Results for zinc-doped crystals that contain silicon: substitution energy, gap between filled and empty levels and distance to the site's neighbours

This entry records the substitution energy, gap between filled and empty levels and distance to the site's neighbours of 8 zinc-doped crystals that contain silicon. The values came from r2SCAN calculations run in the unnamed plane-wave code.

| crystal | crystal structure | defect | substitution energy (eV) | gap between filled and empty levels (eV) | mean distance to neighbours (Å) |
|---|---|---|---|---|---|
| SiO2 | P4_12_12 | Zn-doped, cell of 24 atoms | 9.65 | 0.3 | 1.874 |
| In2Si2O7 | C2/m | Zn-doped, cell of 33 atoms | 3.18 | 0.0 | 2.122 |
| ScInSi2O7 | C2 | Zn-doped, cell of 44 atoms | 3.18 | 0.1 | 2.157 |
| CdSiP2 | I-42d | Zn-doped, cell of 32 atoms | 1.85 | 0.0 | 2.348 |
| CdAg2SiS4 | Pmn2_1 | Zn-doped, cell of 32 atoms | -0.15 | 1.6 | 2.367 |
| GaCuSiSe4 | I-4 | Zn-doped, cell of 35 atoms | 0.59 | 0.0 | 2.448 |
| Si | Ia-3 | Zn-doped, cell of 64 atoms | 1.02 | 0.0 | 2.476 |
| BaSi2 | Pnma | Zn-doped, cell of 48 atoms | 1.25 | 0.8 | 2.711 |

Comparing the substitution energy with the gap between filled and empty levels gave no clear pattern for this set.

The defect energies were calculated for neutral defects, with atoms exchanged with the pure elements.